## Phonon-limited resistivity at 300 K and Debye temperature for a set of crystals of two elements

Data: phonon-limited resistivity at 300 K and Debye temperature of 10 crystals of two elements, each value calculated in the unnamed code with PBEsol.

```
crystal   structure  resistivity from phonons at 300 K (μΩ cm)  elastic Debye temperature (K)
OsSi      CsCl type                                       4.27                            449
NbMo2         P-3m1                                       4.24                            429
IrW7           Pm-3                                      29.64                            370
Nb2Mo         P-3m1                                       7.64                            324
Mo3Si         Pm-3n                                      12.95                            533
Ti3Ru          Cmcm                                      36.00                            404
Ag3Pt    Cu3Au type                                       2.79                            232
PtSi2          Pnnm                                      24.47                            378
Ti5Ru3       P4/mmm                                      16.48                            482
Ta3Nb2       I4/mmm                                      15.56                            263
```

For these crystals, the phonon-limited resistivity at 300 K gives no clear indication of the Debye temperature. In the table, Ti3Ru has the highest phonon-limited resistivity at 300 K, at 36.00 μΩ cm, and Ag3Pt has the lowest phonon-limited resistivity at 300 K, at 2.79 μΩ cm.